## Calculated volume per atom and formation energy of crystals of space group P3m1

For this part of the work we calculated the volume per atom and formation energy of 8 crystals of space group P3m1, using PBE+D3(BJ)-ATM as implemented in the unnamed code, and the results are collected in the table below.

| crystal | volume per atom (Å³) | formation energy (eV/atom) |
|---|---|---|
| GaAgSeS | 23.7 | -0.0344 |
| GaInSeS | 25.4 | -0.5553 |
| NaLiTe2 | 27.4 | -0.6676 |
| NaLiSe2 | 21.6 | -0.8568 |
| NaLiS2 | 18.6 | -0.9827 |
| MgZnAsF | 20.3 | -1.0726 |
| NaLiO2 | 10.4 | -1.2416 |
| ZrTiSe2S2 | 21.5 | -1.3692 |

The volume per atom ranges from 10.4 Å³ for NaLiO2 up to 27.4 Å³ for NaLiTe2. There is a general tendency for the formation energy to be higher where the volume per atom is larger, even if not every crystal follows it. This tendency does not hold everywhere. NaLiTe2 has a larger volume per atom than GaAgSeS (27.4 Å³ against 23.7 Å³), yet its formation energy of -0.6676 eV/atom is lower than the -0.0344 eV/atom of GaAgSeS.